**Films with (110) faces: electron affinity, band gap and ionisation energy**

Each row is one of 6 films with (110) faces, with its calculated electron affinity, band gap and ionisation energy. The method was vdW-DF2, and the program was SIESTA 5.4.2. All crystal structures had been relaxed with PBEsol before these calculations.

<table>
<tr><th>crystal</th><th>crystal structure</th><th>film</th><th>electron affinity (eV)</th><th>band gap (eV)</th><th>ionisation energy (eV)</th></tr>
<tr><td>GaInP2(110)</td><td>I-42d</td><td>4.0 Å</td><td>3.784</td><td>1.841</td><td>5.6</td></tr>
<tr><td>GaAgSe2(110)</td><td>I-42d</td><td>4.2 Å</td><td>3.997</td><td>2.190</td><td>6.2</td></tr>
<tr><td>InP(110)</td><td>zinc blende</td><td>8.3 Å</td><td>4.073</td><td>1.336</td><td>5.4</td></tr>
<tr><td>Sn(110)</td><td>Ia-3</td><td>5.6 Å, H-capped</td><td>4.104</td><td>0.893</td><td>5.0</td></tr>
<tr><td>PbTe(110)</td><td>rock salt</td><td>11.5 Å</td><td>4.362</td><td>0.259</td><td>4.6</td></tr>
<tr><td>In2Ge2O7(110)</td><td>C2/m</td><td>10.5 Å</td><td>6.137</td><td>1.441</td><td>7.6</td></tr>
</table>

Ionisation energy and band gap go together, as a rule. A higher ionisation energy mostly comes with a larger band gap. One exception is In2Ge2O7(110). Its ionisation energy is higher than that of GaInP2(110), 7.6 eV against 5.6 eV. Yet its band gap is smaller, 1.441 eV against 1.841 eV. No crystal in the table exceeds GaAgSe2(110) in band gap, at 2.190 eV. None falls below PbTe(110), at 0.259 eV.